**Computed maximum shift of a host atom and density of states near the Fermi level: platinum vacancies**

For this exercise we took 7 platinum vacancies and calculated their maximum shift of a host atom and density of states near the Fermi level with PBEsol, using the unnamed code. The results are in the table.

```
crystal      crystal structure                                                defect  max. shift of a host atom (Å)  DOS within 0.4 eV of the Fermi level (states/eV per atom)
PtSi                      Pnma                          Pt vacancy, cell of 31 atoms                          0.235                                                        0.2
Pt3Sn4                    R-3m  Pt vacancy (next to 1 Pt and 7 Sn), cell of 27 atoms                          0.195                                                        0.4
PtBi2                     Pa-3                          Pt vacancy, cell of 23 atoms                          0.131                                                        0.5
Al7AgPt5Ru2                R3m            Pt vacancy (site 5 of 5), cell of 44 atoms                          1.439                                                        0.6
ThPt2              cubic Laves                          Pt vacancy, cell of 23 atoms                          0.102                                                        0.8
Ni2Pt                     Immm                          Pt vacancy, cell of 26 atoms                          0.080                                                        1.4
Pt5Rh3                  I4/mmm  Pt vacancy (next to 8 Pt and 4 Rh), cell of 31 atoms                          0.075                                                        1.5
```

Of all the crystals, the Pt vacancy in Al7AgPt5Ru2 had the largest maximum shift of a host atom (1.439 Å), while the Pt vacancy in Pt5Rh3 had the smallest (0.075 Å). The density of states near the Fermi level and the maximum shift of a host atom tended to move in opposite directions. Crystals whose density of states near the Fermi level was higher mostly had a maximum shift of a host atom that was smaller. The trend breaks for the Pt vacancy in Al7AgPt5Ru2 and the Pt vacancy in Pt3Sn4. Although the density of states near the Fermi level of the Pt vacancy in Al7AgPt5Ru2 is higher (0.6 states/eV per atom, compared with 0.4 states/eV per atom for the Pt vacancy in Pt3Sn4), the maximum shift of a host atom of the Pt vacancy in Al7AgPt5Ru2 is larger (1.439 Å, compared with 0.195 Å).